### Comparing crystals of space group R3m that contain selenium by minimum optical phonon frequency and maximum zone-centre phonon frequency without LO shift

Below you will find 12 crystals of space group R3m that contain selenium. Their minimum optical phonon frequency and maximum zone-centre phonon frequency without LO shift were calculated with MACE-MPA-0, and MACE 0.3.16 was the program used. Unlike the other columns, the mean atomic mass comes from the formula alone, not from the calculations.

```
crystal    min. optical phonon at Γ (cm⁻¹)  max. phonon at Γ, no LO shift (cm⁻¹)  mean atomic mass (u)
ZnCdTeSe                              40.1                                   186                  96.1
MgHgSe2                               36.8                                   262                  95.7
Zn4CdSeS4                             34.6                                   314                  58.1
Mg2SeS                                69.6                                   316                  39.9
GaAgSeO                             -123.6                                   325                  68.1
MgZn4SeS4                             43.3                                   360                  49.3
Mg4Se3S                               44.1                                   362                  45.8
Mg5SeS4                               42.1                                   399                  32.9
MgPbSeC                               91.3                                   446                  80.6
ZnAlSeN                              114.8                                   549                  46.3
MgSnSeC                               90.3                                   584                  58.5
MgGeSeC                               86.0                                   604                  47.0
```

Looking down the column, ZnAlSeN has the highest minimum optical phonon frequency in the table (114.8 cm⁻¹), while GaAgSeO has the lowest (-123.6 cm⁻¹). One trend stands out: when the minimum optical phonon frequency is higher, the maximum zone-centre phonon frequency without LO shift is in most cases higher too.

Exceptions do occur, such as ZnCdTeSe compared with GaAgSeO. With 40.1 cm⁻¹ against -123.6 cm⁻¹, ZnCdTeSe has the higher minimum optical phonon frequency, but its maximum zone-centre phonon frequency without LO shift (186 cm⁻¹) is lower than that of GaAgSeO (325 cm⁻¹). Here is a series in which only one element moves down its group: MgGeSeC 86.0 cm⁻¹, MgSnSeC 90.3 cm⁻¹, MgPbSeC 91.3 cm⁻¹. The minimum optical phonon frequency grows with each step. Whenever a phonon frequency in the table is negative, read it as an imaginary frequency. This means that the structure, as given, is not stable.